**Table of volume per atom and density, crystals of two elements**

This table covers 7 crystals of two elements. The columns give volume per atom and density, calculated with r4SCAN in GPAW. The mean atomic mass is not a calculated result. It follows from the formula.

<table>
<tr><th>crystal</th><th>structure</th><th>mean atomic mass (u)</th><th>volume per atom (Å³)</th><th>density (g/cm³)</th></tr>
<tr><td>MgO2</td><td>Pa-3</td><td>18.8</td><td>9.38</td><td>3.322</td></tr>
<tr><td>SiC</td><td>wurtzite</td><td>20.0</td><td>10.39</td><td>3.204</td></tr>
<tr><td>BP</td><td>zinc blende</td><td>20.9</td><td>11.68</td><td>2.970</td></tr>
<tr><td>ZnO</td><td>wurtzite</td><td>40.7</td><td>11.72</td><td>5.765</td></tr>
<tr><td>GaN</td><td>wurtzite</td><td>41.9</td><td>11.64</td><td>5.972</td></tr>
<tr><td>ZnS</td><td>wurtzite</td><td>48.7</td><td>19.34</td><td>4.183</td></tr>
<tr><td>CdSe</td><td>wurtzite</td><td>95.7</td><td>28.52</td><td>5.571</td></tr>
</table>

Crystals with a higher mean atomic mass mostly have a larger volume per atom as well. GaN does not follow this. Its mean atomic mass is higher than that of BP, 41.9 u against 20.9 u. Yet its volume per atom is smaller: 11.64 Å³ against 11.68 Å³.